Computed density, Young's modulus and elastic constant C44 of crystals of space group R-3 that contain oxygen

The table below lists the density, Young's modulus and elastic constant C44 of 13 crystals of space group R-3 that contain oxygen, calculated with PBE in the unnamed plane-wave code.

| crystal | density (g/cm³) | Young's modulus (GPa) | C44 (GPa) |
|---|---|---|---|
| HfFeO3 | 7.890 | 75 | 8 |
| NaSbO3 | 4.693 | 89 | 18 |
| NaNbO3 | 4.096 | 97 | 25 |
| MnCoO3 | 5.619 | 143 | 27 |
| TiMnO3 | 4.568 | 158 | 46 |
| Lu2O3 | 8.935 | 176 | 58 |
| GaInO3 | 6.666 | 182 | 61 |
| TiNiO3 | 5.020 | 207 | 79 |
| MgCoO3 | 4.526 | 213 | 77 |
| MgMnO3 | 4.261 | 228 | 80 |
| Li2TaSbO6 | 6.344 | 250 | 119 |
| Li2TaAsO6 | 6.157 | 274 | 134 |
| Li2TaPO6 | 5.859 | 305 | 150 |

No crystal here exceeds Li2TaPO6 in elastic constant C44, and none falls below HfFeO3, whose value of 8 GPa compares with 150 GPa for Li2TaPO6. On the whole, the Young's modulus follows the elastic constant C44. Where the elastic constant C44 is higher, the Young's modulus is usually higher too.

Among the crystals that break the pattern are TiNiO3 and MgCoO3, where a higher elastic constant C44 for TiNiO3 (79 GPa against 77 GPa) goes with a lower Young's modulus (207 GPa against 213 GPa). A mean elastic constant C44 of 134 GPa is found for the 3 crystals that contain tantalum, compared with 48 GPa for all other entries. Replacing one element by the next one down its group lowers the elastic constant C44 at every step: Li2TaPO6 150 GPa, Li2TaAsO6 134 GPa, Li2TaSbO6 119 GPa.